## Overview of band gap, lattice parameter a and density in crystals of space group P6_3mc that contain tin

This table collects 11 crystals of space group P6_3mc that contain tin. Their band gap, lattice parameter a and density were calculated with GPAW 26.7.0 at the r2SCAN level.

\begin{tabular}{lrrr}
\hline
crystal & band gap (eV) & a (Å) & density (g/cm³) \\
\hline
SiSn3 & 0.000 & 4.43 & 5.1 \\
AgSnN & 0.000 & 3.27 & 8.1 \\
YAgSn & 0.000 & 4.70 & 7.4 \\
LuCuSn & 0.000 & 4.46 & 9.7 \\
GeSn3C2 & 0.000 & 3.78 & 6.4 \\
NaSnSb & 0.231 & 4.31 & 4.6 \\
KSnSb & 0.574 & 4.40 & 4.2 \\
CsSnP & 0.828 & 4.09 & 4.6 \\
NaSnP & 0.889 & 3.90 & 3.7 \\
KSnP & 1.194 & 4.00 & 3.5 \\
NaSnN & 1.472 & 3.33 & 5.0 \\
\hline
\end{tabular}

Averaged over the 3 crystals that contain phosphorus, the band gap is 0.970 eV. For the remaining crystals it is 0.285 eV. On the whole, band gap and density move in opposite directions here: a larger band gap usually comes with a lower density. The trend does not hold for NaSnN and KSnSb. NaSnN has a larger band gap than KSnSb (1.472 eV and 0.574 eV). Its density of 5.0 g/cm³ is still higher than the 4.2 g/cm³ of KSnSb.